# Calculated effective electron mass and mean nearest-neighbour distance for crystals of space group Cm

The table below lists the effective electron mass and mean nearest-neighbour distance of 19 crystals of space group Cm, all of which I calculated with PBEsol in VASP.

```
crystal,electron mass (mₑ),mean nearest-neighbour distance (Å)
MgZnSi2GeO8,0.38,1.72
TiMn2MoO7,1.77,1.85
Sc3AlGaBN6,0.67,1.85
Zn2SnO3,0.42,1.96
HfSnPb4Sb2O13,0.31,2.08
Sr2ZrHfO6,0.62,2.17
Sc4AlInN6,0.39,2.18
Lu2AlGaS5O,0.32,2.28
Al3InS6,0.55,2.30
Mg2Zn6TeSeS6,0.16,2.37
Mg3Zn6Cd3Se4S8,0.15,2.39
Ga4Te2Se3S,0.33,2.41
Zn2Cd3Se2S3,0.10,2.43
AlGa2In2As3P2,0.05,2.43
MgZnSe2,0.14,2.48
Mg2TeS,0.22,2.53
Ge2Bi2S5,0.20,2.55
Mg6BiAs3,0.06,2.68
Mg5CdTe5Se,0.17,2.72
```

I see a general tendency for the effective electron mass to be smaller in crystals whose mean nearest-neighbour distance is larger. Compare Mg5CdTe5Se and AlGa2In2As3P2. Although the mean nearest-neighbour distance of Mg5CdTe5Se (2.72 Å) is larger than that of AlGa2In2As3P2 (2.43 Å), the effective electron mass of Mg5CdTe5Se (0.17 mₑ) is larger than that of AlGa2In2As3P2 (0.05 mₑ).